Elastic constant C33 and shear modulus of crystals of space group R-3m

For 15 crystals of space group R-3m, we calculated the elastic constant C33 and shear modulus with PET-OMat-S as implemented in UPET 0.3.1.

| crystal | C33 (GPa) | shear modulus (GPa) |
|---|---|---|
| VCoSi4 | 274 | 64.9 |
| Y4InAgHg2 | 101 | 21.0 |
| Sc6InN7 | 385 | 131.3 |
| YTaP2Cl2 | 63 | 16.4 |
| ZrSn3S8 | 75 | 22.9 |
| AlCu2Ru | 329 | 44.0 |
| V5C2N3 | 469 | 160.6 |
| Si5GeN8 | 679 | 230.6 |
| LaMg2Pt9 | 285 | 30.2 |
| Sc7InN8 | 391 | 134.1 |
| Si5SnN8 | 570 | 205.2 |
| Nb2Cu3Ag | 225 | 52.7 |
| HfSi5N8 | 477 | 192.8 |
| Ta4CrC5 | 428 | 173.4 |
| Na3Ag3As2 | 50 | 9.6 |

In most cases, the crystals with the higher elastic constant C33 also have the higher shear modulus. The tendency does not hold for AlCu2Ru and VCoSi4. Although AlCu2Ru has a higher elastic constant C33, 329 GPa compared with 274 GPa, its shear modulus of 44.0 GPa is lower than the 64.9 GPa of VCoSi4.

The same kind of deviation occurs for LaMg2Pt9 and Nb2Cu3Ag. LaMg2Pt9 shows the higher elastic constant C33 of the two, 285 GPa compared with 225 GPa. Its shear modulus is still lower than that of Nb2Cu3Ag, 30.2 GPa compared with 52.7 GPa. The highest shear modulus in the table belongs to Si5GeN8, at 230.6 GPa, and the lowest shear modulus to Na3Ag3As2, at 9.6 GPa. Averaged over the 6 crystals that contain nitrogen, the shear modulus is 175.8 GPa, against 48.3 GPa for the rest.